The following table gathers calculated density of states near the Fermi level, volume per atom, density and formation energy for 6 crystals that contain molybdenum. The calculations were performed in VASP 6.6.1 at the LDA level.

| crystal | structure | DOS within 0.2 eV of the Fermi level (states/eV per atom) | volume per atom (Å³) | density (g/cm³) | formation energy (eV/atom) |
|---|---|---|---|---|---|
| NbWMo2 | P2/m | 0.463 | 15.68 | 12.407 | −0.061 |
| MoAs | NiAs type | 0.500 | 15.63 | 9.079 | −0.267 |
| MoAs | I4_1md | 0.693 | 15.69 | 9.043 | −0.271 |
| TaMoSi3Ge | P4mm | 0.240 | 14.05 | 8.544 | −0.445 |
| Mo2BC | R-3m | 0.350 | 10.47 | 8.511 | −0.087 |
| WMoSi4 | C2/m | 0.084 | 13.20 | 8.224 | −0.509 |

The density is highest for NbWMo2, with 12.407 g/cm³, and lowest for WMoSi4, with 8.224 g/cm³. On the whole, crystals with a larger volume per atom also have a higher density, though the tendency is not without exceptions. Compare MoAs (I4_1md) with NbWMo2. With 15.69 Å³ against 15.68 Å³, MoAs (I4_1md) has a larger volume per atom, yet its density of 9.043 g/cm³ is lower than the 12.407 g/cm³ of NbWMo2. The relation used throughout is that density is the mean atomic mass divided by the volume per atom, the factor 1.6605 converting from u per Å³ to g/cm³. With volumes per atom of 15.68 Å³ and 15.63 Å³, NbWMo2 and MoAs (NiAs type) are hardly distinguishable in this respect, yet the density is 12.407 g/cm³ for the one and 9.079 g/cm³ for the other.

LDA usually gives volumes slightly smaller than measured, and hence densities slightly too high.